**Properties of crystals that contain beryllium: density, Young's modulus, bulk modulus and volume per atom**

Listed here are 9 crystals that contain beryllium with their density, Young's modulus, bulk modulus and volume per atom. The values were calculated with PET-OMAD-S, using UPET.

| crystal | density (g/cm³) | Young's modulus (GPa) | bulk modulus (GPa) | volume per atom (Å³) |
|---|---|---|---|---|
| BeSO4 (I-4) | 2.436 | 78.64 | 32.0 | 11.94 |
| NaBeAgSnSe4 (I-4) | 4.826 | 35.50 | 46.2 | 24.71 |
| ZnBe2Cd4HgSe8 (Cm) | 5.825 | 52.28 | 55.3 | 24.33 |
| ZnBeTeSe (R3m) | 5.255 | 83.23 | 59.6 | 22.19 |
| Be7HgTe2Se6 (Amm2) | 5.316 | 97.79 | 66.7 | 19.38 |
| Zn2BeSe3 (I-4m2) | 5.096 | 85.89 | 67.0 | 20.46 |
| MgBe9Ga2 (P-62m) | 3.084 | 70.73 | 84.6 | 10.99 |
| Mg2Be9Ga (P-62m) | 2.525 | 132.17 | 88.3 | 10.93 |
| Be5Co (F-43m) | 3.635 | 275.49 | 145.3 | 7.92 |

As a rule, though not without exceptions, the crystals whose bulk modulus is higher also have the higher Young's modulus. The tendency does not hold for ZnBe2Cd4HgSe8 and BeSO4. With a bulk modulus of 55.3 GPa, ZnBe2Cd4HgSe8 exceeds BeSO4 (32.0 GPa), while its Young's modulus of 52.28 GPa is lower than the 78.64 GPa of BeSO4. Of the crystals listed, Be5Co has the highest bulk modulus, at 145.3 GPa, and BeSO4 the lowest, at 32.0 GPa. The 5 crystals that contain selenium have a mean bulk modulus of 59.0 GPa, against 87.5 GPa for the others.